## Band gap, density and volume per atom, calculated for crystals that contain silicon

Calculated values of band gap, density and volume per atom are given for 6 crystals that contain silicon. The calculations used SCAN0 in VASP 6.6.1. The mean atomic mass is fixed by the formula and does not depend on the calculations. Some of these crystals exist only on paper, and calculations like these do not show which of them can be made.

| crystal | band gap (eV) | density (g/cm³) | mean atomic mass (u) | volume per atom (Å³) |
|---|---|---|---|---|
| Be2SiGeP4 (I-4) | 2.38 | 3.00 | 30 | 16.761 |
| Zn2SiSnAs4 (I-4) | 2.26 | 5.24 | 72 | 22.878 |
| Be2SiGeAs2P2 (P1) | 2.17 | 3.86 | 41 | 17.796 |
| Be2SiGeAs4 (I-4) | 2.04 | 4.59 | 52 | 18.929 |
| SiSn (zinc blende) | 1.83 | 4.58 | 73 | 26.584 |
| Zn2SiSnSb4 (I-4) | 1.52 | 5.51 | 96 | 28.777 |

There are no exceptions: the ranking by mean atomic mass matches the ranking by volume per atom entry for entry. The volume per atom of Zn2SiSnSb4 is the largest in the table, at 28.777 Å³, and that of Be2SiGeP4 the smallest, at 16.761 Å³. The 3 crystals that contain germanium have a mean volume per atom of 17.829 Å³, against 26.080 Å³ for the others.